Computed gap between filled and empty levels and maximum atomic spin moment of selected point defects in crystals that contain tellurium

For 8 point defects in crystals that contain tellurium, the gap between filled and empty levels and maximum atomic spin moment given below were obtained from PBE0 calculations performed in VASP 6.6.1. Geometries were taken from a prior relaxation with PBE.

```
crystal	crystal structure	defect	gap between filled and empty levels (eV)	max. spin moment of an atom (μB)
MnZn2Te3	Imm2	Bi-doped, cell of 36 atoms	1.126	4.4
Hg2TeSe	P3m1	Mn-doped, cell of 36 atoms	1.128	4.4
RbFeTe2	C2/c	Rb vacancy, cell of 31 atoms	0.578	3.5
MgTe	wurtzite	Mg vacancy, cell of 35 atoms	0.855	0.3
HgCdTe2	R3m	Cd vacancy, cell of 27 atoms	0.337	0.2
Y2MgTe4	P-6m2	Y-on-Mg antisite, cell of 28 atoms	0.921	0.2
ZnCdTe2	P3m1	5.56% As	0.755	0.1
CdTe	wurtzite	In-doped, cell of 36 atoms	0.000	0.1
```

For the majority of entries, a larger gap between filled and empty levels is accompanied by a larger maximum atomic spin moment. The Y-on-Mg antisite in Y2MgTe4 and the Rb vacancy in RbFeTe2 depart from this tendency. The Y-on-Mg antisite in Y2MgTe4 has the larger gap between filled and empty levels (0.921 eV against 0.578 eV), yet its maximum atomic spin moment (0.2 μB) is smaller than that of the Rb vacancy in RbFeTe2 (3.5 μB).